Computed substitution energy and distance to the site's neighbours of point defects in crystals that contain ruthenium

Below are 14 point defects in crystals that contain ruthenium with their substitution energy and distance to the site's neighbours. The values were calculated with SevenNet-l3i5, using SevenNet.

```
crystal	crystal structure	defect	substitution energy (eV)	mean distance to neighbours (Å)
ZrRuP	P-62m	Au-doped, cell of 27 atoms	1.5	2.85
NbAlRu2	Heusler	Pb-doped, cell of 32 atoms	3.4	2.79
Ru	fcc	Au-doped, cell of 27 atoms	1.0	2.78
AlRu	CsCl type	Cd-doped, cell of 32 atoms	3.1	2.71
TiRu	CsCl type	Mo-doped, cell of 32 atoms	2.0	2.68
NiRuSi	Pm	Al-doped, cell of 24 atoms	-0.4	2.67
Al6Ni2IrRu3	P4mm	Zn-doped, cell of 24 atoms	0.9	2.66
Al2PtRu	Heusler	Cu-doped, cell of 32 atoms	1.9	2.63
CaRuO3	P6_322	Na-doped, cell of 30 atoms	3.2	2.45
NbRuO4	Cmmm	F-doped, cell of 24 atoms	-0.3	2.21
RuO2	P4_2/mnm	P-doped, cell of 24 atoms	2.5	2.17
SrCaRu2O6	Amm2	P-doped, cell of 30 atoms	4.3	2.13
PtRuO4	Cmmm	F-doped, cell of 24 atoms	-0.7	2.12
SrRuO3	Imma	N-doped, cell of 30 atoms	2.9	1.87
```

In this table the substitution energy and the distance to the site's neighbours show no clear relation. P-doped SrCaRu2O6 has the highest substitution energy in the table (4.3 eV). The lowest substitution energy belongs to F-doped PtRuO4 (−0.7 eV). The energies given are for neutral defects, and the atoms added or removed are exchanged with the pure elements.